The table gives density of states near the Fermi level, lattice parameter c and volume per atom for 6 crystals of the CdI2 type, calculated with AM05 in Quantum ESPRESSO 7.5.

```
crystal,DOS within 0.2 eV of the Fermi level (states/eV per atom),c (Å),volume per atom (Å³)
Zr2C,0.679,5.4018,16.92
Ti2C,0.745,4.8795,12.94
Hf2C,0.647,5.2787,16.11
Hf2N,0.810,5.1337,15.20
Ti2N,1.082,4.7499,12.10
Ta2C,0.240,4.9224,13.59
```

The volume per atom ranges from 12.10 Å³ for Ti2N to 16.92 Å³ for Zr2C. There is no exception: the volume per atom follows the order of the lattice parameter c throughout. Ti2C 12.94 Å³, Zr2C 16.92 Å³, Hf2C 16.11 Å³: one element goes down the group, and the volume per atom goes up and down.